The table lists the lattice parameter a and effective hole mass of 15 crystals with the rock-salt structure. All values were calculated with SCAN in GPAW.

```
crystal   a (Å)  hole mass (mₑ)
PbTe     6.4831           0.097
PbSe     6.1533           0.120
PbS      5.9517           0.135
InF      5.4621           0.272
MgSe     5.4674           0.402
BaTe     7.0670           0.414
TlF      5.5377           0.491
CaS      5.6898           0.529
MgS      5.1979           0.529
SrS      6.0372           0.570
NaBr     5.9278           1.040
KI       7.0533           1.076
KBr      6.5680           1.372
KCl      6.2382           1.679
CsF      6.0103           1.962
```

There is no clear connection between the effective hole mass and the lattice parameter a in these data. The lattice parameter a ranges from 5.1979 Å for MgS to 7.0670 Å for BaTe. Going down the group in PbS 5.9517 Å, PbSe 6.1533 Å, PbTe 6.4831 Å, the lattice parameter a rises step by step. The mean lattice parameter a is 6.6198 Å for the 3 crystals that contain potassium. For the others it is 5.9154 Å.